Using VASP 6.6.1 at the PBEsol level, we obtained the gap between filled and empty levels and defect formation energy of 17 point defects in crystals that contain cadmium, as listed below.

```
crystal      crystal structure                                             defect  gap between filled and empty levels (eV)  defect formation energy (eV)
Zn3CdO4                   P3m1                  Li interstitial, cell of 33 atoms                                     0.000                        -1.298
Ga2CdO4                 spinel                Ga-on-Cd antisite, cell of 28 atoms                                     0.000                        -0.628
Li4CdP2                   R-3m                Li-on-Cd antisite, cell of 28 atoms                                     0.000                         0.225
ZnCdAsCl                   R3m                Cd-on-Zn antisite, cell of 28 atoms                                     0.000                         0.352
CdPb3Te2Se2               R-3m                Te-on-Se antisite, cell of 32 atoms                                     0.411                         0.435
ZnCdO2                     R3m                   O interstitial, cell of 29 atoms                                     0.000                         0.939
Mg2Zn2CdO5                 R3m  Cd-on-Zn antisite (site 1 of 2), cell of 30 atoms                                     0.568                         1.063
CaCd2Sb2                 P-3m1                       Cd vacancy, cell of 29 atoms                                     0.000                         1.121
Zn2BeCdS4                 P3m1                   S interstitial, cell of 33 atoms                                     1.700                         1.371
Zn4CdTe4Se                 R3m         Te vacancy (site 2 of 4), cell of 29 atoms                                     0.811                         1.700
Cd2SeS                    P3m1                  Cu interstitial, cell of 37 atoms                                     0.000                         1.744
ZnCdSe2                   P3m1                  Zn interstitial, cell of 33 atoms                                     0.000                         1.860
In2CdO4                 spinel                        O vacancy, cell of 27 atoms                                     0.199                         3.699
AlInCdO4                   R3m                In-on-Al antisite, cell of 28 atoms                                     0.976                         3.732
RbCdF3        cubic perovskite                       Rb vacancy, cell of 39 atoms                                     0.000                         5.350
Al2CdS4                 spinel                       Al vacancy, cell of 27 atoms                                     0.000                         5.493
CaCdBi4O12                  Pm         Bi vacancy (site 1 of 2), cell of 35 atoms                                     0.019                         9.934
```

The gap between filled and empty levels and the defect formation energy do not appear to be related in any systematic way here. At 9.934 eV, the defect formation energy of the Bi vacancy in CaCdBi4O12 is the highest in the table. That of the Li interstitial in Zn3CdO4, -1.298 eV, is the lowest.

Only neutral defects are treated, and their energies correspond to atoms exchanged with the pure elements.